Crystals with the Heusler structure: lattice parameter a and density of states near the Fermi level

Below are the lattice parameter a and density of states near the Fermi level of 10 crystals with the Heusler structure. They were calculated with GPAW, using r2SCAN.

```
crystal  a (Å)  DOS within 0.2 eV of the Fermi level (states/eV per atom)
Li2CuSb   6.33                                                      0.303
ScAlAu2   6.56                                                      0.425
NbCo2Ag   6.00                                                      0.418
LiGaPd2   6.01                                                      0.422
YInCu2    6.60                                                      0.326
Li2LaSn   7.04                                                      0.328
Li2AgSb   6.57                                                      0.258
LiY2Al    7.31                                                      0.695
TiTaMo2   6.38                                                      1.180
CuRu2Sn   6.18                                                      0.965
```

No clear relation between density of states near the Fermi level and lattice parameter a was seen in this table. The highest density of states near the Fermi level was found for TiTaMo2, at 1.180 states/eV per atom. The lowest density of states near the Fermi level belonged to Li2AgSb, at 0.258 states/eV per atom.